**Computed mean nearest-neighbour distance, density and density of states near the Fermi level for crystals that contain copper**

We calculated the mean nearest-neighbour distance, density and density of states near the Fermi level of 9 crystals that contain copper with PBE in GPAW 26.7.0, and the results are listed below. Keep in mind that the mean atomic mass column is taken from the formula, not from the calculations.

```
crystal     structure  mean nearest-neighbour distance (Å)  density (g/cm³)  mean atomic mass (u)  DOS within 0.2 eV of the Fermi level (states/eV per atom)
Al2Cu            Immm                                2.703             4.40                    39                                                        0.4
Al3NiCu          P3m1                                2.448             4.68                    41                                                        0.2
Al3Cu2          P-3m1                                2.482             4.59                    42                                                        0.3
TiNbAl2Cu4     P4/mmm                                2.614             6.65                    56                                                        0.5
Mg3Cu3As4       P-43m                                2.526             4.57                    56                                                        0.5
Al2Cu5Ag         R-3m                                2.528             7.40                    60                                                        0.3
FeCu3           Fm-3m                                2.511             8.40                    62                                                        0.6
Al2Cu3Ag3        Pmm2                                2.684             7.87                    71                                                        0.3
TiTaCu2          Pmm2                                2.734             9.81                    89                                                        0.7
```

The density ranges from 4.40 g/cm³ for Al2Cu up to 9.81 g/cm³ for TiTaCu2. The mean atomic mass and the density mostly go up together in this table: a higher mean atomic mass usually comes with a higher density. Not every crystal fits, though. Mg3Cu3As4 has a higher mean atomic mass than Al3NiCu (56 u against 41 u), yet a lower density (4.57 g/cm³ against 4.68 g/cm³).